# On the densities of states near the Fermi level of crystals of space group Pm-3m

Using Elk 10.4.9 with LDA, the densities of states near the Fermi level were computed for 17 crystals of space group Pm-3m. The table below summarises the results. Relaxation of the crystal structures had been carried out beforehand with PBEsol. Unlike the other columns, the mean atomic mass was taken from the formula rather than calculated.

| crystal | mean atomic mass (u) | DOS within 0.2 eV of the Fermi level (states/eV per atom) |
|---|---|---|
| LaB6 | 29.1 | 0.132 |
| NdB6 | 29.9 | 1.841 |
| Ti3AlC | 36.5 | 0.589 |
| Sc3InB | 52.1 | 0.979 |
| Sc3InC | 52.3 | 0.162 |
| Sc3InN | 52.7 | 0.458 |
| Ti3InC | 54.1 | 0.689 |
| InFe3C | 58.9 | 1.538 |
| Sc3TlB | 70.0 | 0.907 |
| Ti3AuC | 70.5 | 0.520 |
| Sc3PbC | 70.8 | 0.501 |
| Ti3TlC | 72.0 | 0.825 |
| ScRh3B | 72.9 | 0.626 |
| YRh3B | 81.7 | 0.684 |
| LaRh3B | 91.7 | 0.726 |
| LuRh3B | 98.9 | 0.653 |
| La3InN | 109.1 | 0.527 |

Within this table, the mean atomic mass showed no consistent dependence on the density of states near the Fermi level. The crystals Ti3AuC and La3InN had nearly the same density of states near the Fermi level (0.520 states/eV per atom and 0.527 states/eV per atom) but clearly different values of mean atomic mass (70.5 u and 109.1 u).